### A table of maximum atomic spin moment and gap between filled and empty levels for point defects in crystals that contain indium

The 9 point defects in crystals that contain indium in the table were treated with HSEsol in the unnamed code, and their maximum atomic spin moment and gap between filled and empty levels are given as calculated. The calculations rest on structures relaxed earlier with PBEsol.

| crystal | crystal structure | defect | max. spin moment of an atom (μB) | gap between filled and empty levels (eV) |
|---|---|---|---|---|
| InTe | – | Cd-doped, sheet, cell of 36 atoms | 0.1 | 0.318 |
| BaInBO3F2 | P-62c | Zn-doped, cell of 48 atoms | 0.2 | 0.000 |
| InCuSe2 | I-42d | 25% Ti | 0.8 | 0.719 |
| ScInN2 | P3m1 | In vacancy, −2% biaxial strain in the (0001) plane, cell of 35 atoms | 0.6 | 0.672 |
| ScInCdO4 | R3m | N-doped, cell of 28 atoms | 0.6 | 2.273 |
| Sc2AlInO6 | R3 | Er-doped, cell of 40 atoms | 3.0 | 5.335 |
| YAlIn2O6 | R3 | 25% Ce | 0.9 | 0.798 |
| LaIn2N3 | P-3m1 | La vacancy, cell of 23 atoms | 0.4 | 0.000 |
| YAlGaInO6 | R3 | Mg-doped, cell of 40 atoms | 0.1 | 0.114 |

Splitting the table into the 3 crystals that contain scandium and the rest gives a mean gap between filled and empty levels of 2.760 eV for the first group and 0.325 eV for the second. Crystals with a larger maximum atomic spin moment tend to have a larger gap between filled and empty levels as well. Compared with Cd-doped InTe, the La vacancy in LaIn2N3 has a larger maximum atomic spin moment (0.4 μB against 0.1 μB) but a smaller gap between filled and empty levels (0.000 eV against 0.318 eV), contrary to the trend.